## Survey of volume per atom and formation energy in crystals of space group R3m

Using VASP with PBEsol, we computed the volume per atom and formation energy for a set of 11 crystals of space group R3m, listed in the table that follows. One column, the mean atomic mass, is simply worked out from the formula rather than calculated.

\begin{tabular}{lrrr}
\hline
crystal & mean atomic mass (u) & volume per atom (Å³) & formation energy (eV/atom) \\
\hline
ZnOsAs2 & 101.36 & 21.26 & 0.3846 \\
In4BSb2P3 & 80.65 & 25.97 & 0.2166 \\
BiSbSe3 & 113.53 & 25.65 & 0.0152 \\
Ga5SbP2N2 & 56.03 & 17.87 & -0.0929 \\
Ti2TaNbCo8 & 70.09 & 11.94 & -0.2909 \\
Al7BP8 & 27.97 & 19.40 & -0.4426 \\
Zn5Hg2TeS6 & 74.86 & 22.13 & -0.5220 \\
Zn4CdSeS4 & 58.11 & 20.91 & -0.7243 \\
Rb2SeI3Cl3 & 81.88 & 35.04 & -1.0203 \\
Y2Pt2BiSb & 149.79 & 23.84 & -1.1440 \\
Zn3Cd2O5 & 50.10 & 13.47 & -1.2516 \\
\hline
\end{tabular}

The volume per atom spans from 11.94 Å³ for Ti2TaNbCo8 up to 35.04 Å³ for Rb2SeI3Cl3. As a rule, though not without exceptions, a crystal with a larger volume per atom in this table also has a higher mean atomic mass. Compare Al7BP8 with Ti2TaNbCo8: the volume per atom is larger for Al7BP8 (19.40 Å³ against 11.94 Å³), while the mean atomic mass is lower (27.97 u against 70.09 u).